**Computed maximum atomic spin moment and maximum gap near the Fermi level for point defects in crystals that contain oxygen**

The table collects PBEsol results from VASP for the maximum atomic spin moment and maximum gap near the Fermi level of 9 point defects in crystals that contain oxygen. Before these calculations, the crystal structures are relaxed with PBE.

```
crystal,crystal structure,defect,max. spin moment of an atom (μB),max. gap near the Fermi level (eV)
LiTaO3,R3c,"Li-on-Ta antisite, cell of 40 atoms",0.00,3.4
HfSiO4,F-43m,"In-doped, cell of 24 atoms",0.08,4.3
ZrHfGe2O8,I-4,"Al-doped, cell of 24 atoms",0.11,3.8
SiO2,C2,"Ga-doped, cell of 24 atoms",0.17,5.2
LiInSnO4,Pmc2_1,"Li vacancy, cell of 27 atoms",0.41,1.6
InHO2,Pmn2_1,"In vacancy, cell of 31 atoms",0.56,1.7
Zr3HfO8,I-42m,"Nb-doped, cell of 24 atoms",0.73,3.2
TiGeO4,Cmmm,"V-doped, cell of 24 atoms",0.81,0.6
CaZrNb2O8,C2,"Nb vacancy (site 1 of 2), cell of 23 atoms",0.85,2.1
```

In most cases, the crystal with the larger maximum atomic spin moment has the smaller maximum gap near the Fermi level. Compared with the Li-on-Ta antisite in LiTaO3, Ga-doped SiO2 has a larger maximum atomic spin moment (0.17 μB against 0.00 μB) but a larger maximum gap near the Fermi level (5.2 eV against 3.4 eV), contrary to the trend. With 5.2 eV, Ga-doped SiO2 tops the table in maximum gap near the Fermi level, and V-doped TiGeO4 comes last with 0.6 eV.